This table gives calculated values of the gap between filled and empty levels and substitution energy for 10 point defects in crystals that contain tantalum. The calculations were carried out with PBEsol in VASP.

| crystal | crystal structure | defect | gap between filled and empty levels (eV) | substitution energy (eV) |
|---|---|---|---|---|
| TaNbP2 | Imm2 | Ti-doped, cell of 36 atoms | 0.0 | -0.31 |
| TaBiO4 | P-1 | Sb-doped, cell of 24 atoms | 2.7 | 0.27 |
| TaNbO5 | Pm | Hf-doped, cell of 28 atoms | 0.0 | 0.33 |
| TaP | I4_1md | V-doped, cell of 36 atoms | 0.0 | 0.45 |
| Ta2Cd2O7 | Fd-3m | Li-doped, cell of 44 atoms | 0.0 | 0.47 |
| CaZrTa2O8 | C2 | Mo-doped, cell of 24 atoms | 0.1 | 3.53 |
| LiTaO3 | R3c | Re-doped, cell of 40 atoms | 1.4 | 5.14 |
| La2TaNbO8 | C2 | N-doped, cell of 24 atoms | 0.5 | 5.18 |
| TaVO5 | P4/nmm | Sn-doped, cell of 28 atoms | 0.0 | 5.52 |
| Y2TaNbO8 | C2 | P-doped, cell of 24 atoms | 0.2 | 7.50 |

For the crystals listed, the gap between filled and empty levels and the substitution energy appear to vary independently of each other. The defects are neutral, and their energies refer to atoms exchanged with the pure elements.